## Films that contain arsenic: band gap, electron affinity and ionisation energy

The table lists the band gap, electron affinity and ionisation energy of 8 films that contain arsenic, calculated with PBE+D3(BJ) in PySCF. The crystal structures come from an earlier relaxation with PBEsol.

| crystal | crystal structure | film | band gap (eV) | electron affinity (eV) | ionisation energy (eV) |
|---|---|---|---|---|---|
| AsP(11-20) | R3m | 9.1 Å | 0.216 | 4.69 | 4.907 |
| In2AsN(110) | – | 9 Å, N at the surface | 0.164 | 4.67 | 4.832 |
| Al2B3As5(11-20) | R3m | 7.2 Å | 0.643 | 4.32 | 4.958 |
| In2AsP(110) | – | 9 Å, P at the surface | 0.940 | 4.26 | 5.202 |
| InAs(110) | – | 9 Å, As at the surface | 0.887 | 4.00 | 4.887 |
| Al2AsP(010) | Pmc2_1 | 6.8 Å | 1.432 | 3.82 | 5.250 |
| In2SbAs(110) | – | 9 Å, Sb at the surface | 0.653 | 3.74 | 4.393 |
| In3SbAsP(11-20) | P3m1 | 4.4 Å | 1.482 | 3.54 | 5.019 |

Crystals with a larger band gap mostly have a higher ionisation energy as well. The tendency does not hold for InAs(110) and Al2B3As5(11-20). Although InAs(110) has a larger band gap (0.887 eV against 0.643 eV), its ionisation energy is lower than that of Al2B3As5(11-20) (4.887 eV against 4.958 eV).

The comparison of In2SbAs(110) with AsP(11-20) shows the same kind of departure. With 0.653 eV against 0.216 eV, In2SbAs(110) has the larger band gap, but its ionisation energy of 4.393 eV is lower than that of AsP(11-20), which is 4.907 eV. The ionisation energy ranges from 4.393 eV for In2SbAs(110) to 5.250 eV for Al2AsP(010).